**Table of distance to the site's neighbours, density of states near the Fermi level and change in volume per atom for point defects in crystals that contain germanium**

Each row gives the calculated distance to the site's neighbours, density of states near the Fermi level and change in volume per atom for one of 15 point defects in crystals that contain germanium. The calculations used r2SCAN, run in VASP.

```
crystal,crystal structure,defect,mean distance to neighbours (Å),DOS within 0.4 eV of the Fermi level (states/eV per atom),change in volume (%)
Si5Ge2C3,I-4m2,20% In,2.21,0.1,7.0
Ni4Si3Ge,Pmm2,16.7% As,2.54,0.4,2.5
Nb5Ge3,I4/mcm,8.33% Bi,2.81,0.4,2.2
SiGe2C,R3m,25% Ga,2.25,0.1,2.0
Ni4Pt3SiGe3,P3m1,11.1% Sb,2.64,0.3,2.0
Si3Ge3Sn2,P3m1,16.7% Al,2.61,0.1,0.8
Ti2Pt2SiGe,Pmn2_1,"Ga-doped, cell of 24 atoms",2.63,0.5,0.7
Ti3WSi3Ge,Pm,16.7% Al,2.80,0.5,0.3
TiNbGe2,Cmmm,12.5% Ta,2.62,0.5,0.3
Ca2GeSn,Amm2,12.5% In,2.76,0.4,0.2
Ge,diamond,"Ga-doped, cell of 32 atoms",2.43,0.1,0.0
Ta5Ge3,I4/mcm,8.33% As,2.80,0.4,-0.1
Si8Ge7C,Amm2,7.14% As,2.40,0.1,-0.2
NiPdGe2,P2_1/m,25% Ga,2.59,0.3,-0.8
YRh2Ge2,I4/mmm,25% Si,2.39,0.4,-1.7
```

Within this set, the change in volume per atom does not follow the density of states near the Fermi level in any recognizable way. The largest change in volume per atom in the table belongs to Si5Ge2C3 with 20% In (7.0 %), the smallest to YRh2Ge2 with 25% Si (-1.7 %). Dividing the table by whether the crystals contain carbon gives 3 crystals with a mean change in volume per atom of 2.9 % and a remainder with a mean of 0.5 %.